Crystals that contain oxygen: elastic constant C44 and Debye temperature

This table covers 10 crystals that contain oxygen. It shows elastic constant C44 and Debye temperature. These were computed with GFN1-xTB, using tblite 0.8.0.

```
crystal	structure	C44 (GPa)	elastic Debye temperature (K)
VGa3O7	R3m	12.6	336.72
MgGa4CdO8	F-43m	46.7	349.74
MgGa4CdO8	R3m	26.8	359.31
ScGa3O6	R3	34.4	429.02
Ga3InO6	R3	9.0	279.52
RuO2	Pa-3	83.8	505.33
YAl2Ga5O12	R3	16.3	344.71
MgZnGa4O8	F-43m	56.3	400.25
AlGa3O6	R3	10.0	330.49
Ga6BiPO14	R3m	22.8	354.94
```

Compare Debye temperature and elastic constant C44. In most cases, the crystal with the higher Debye temperature also has the higher elastic constant C44. Compare MgGa4CdO8 (R3m) with MgGa4CdO8 (F-43m). MgGa4CdO8 (R3m) has the higher Debye temperature: 359.31 K against 349.74 K. Its elastic constant C44 is lower, though: 26.8 GPa against 46.7 GPa. MgGa4CdO8 (F-43m) and YAl2Ga5O12 have nearly the same Debye temperature: 349.74 K and 344.71 K. Their elastic constant C44 differs clearly: 46.7 GPa against 16.3 GPa.